For 7 crystals that contain silicon, r2SCAN calculations in VASP yield the densities of states near the Fermi level shown in the table. We relax all structures with PBEsol before these calculations. The mean atomic mass does not come from the calculations. It follows directly from the formula.

| crystal | structure | DOS within 0.2 eV of the Fermi level (states/eV per atom) | mean atomic mass (u) |
|---|---|---|---|
| Ti2SiC | Pmm2 | 0.488 | 34.0 |
| TiNbSi4 | Amm2 | 0.376 | 42.2 |
| TiSiSnC | Pmm2 | 0.426 | 51.7 |
| CoNiPtSi6 | P3m1 | 0.159 | 53.5 |
| NiPtRuSi6 | Imm2 | 0.232 | 58.2 |
| TaSiC2 | P6_3mc | 0.334 | 58.3 |
| NiIr2SiGe2 | P3m1 | 0.520 | 102.7 |

NiIr2SiGe2 has the highest density of states near the Fermi level in the table, at 0.520 states/eV per atom, and CoNiPtSi6 the lowest, at 0.159 states/eV per atom. We see no clear trend linking the density of states near the Fermi level to the mean atomic mass in these data. For the 3 crystals that contain titanium, the density of states near the Fermi level averages 0.430 states/eV per atom. The rest average 0.311 states/eV per atom.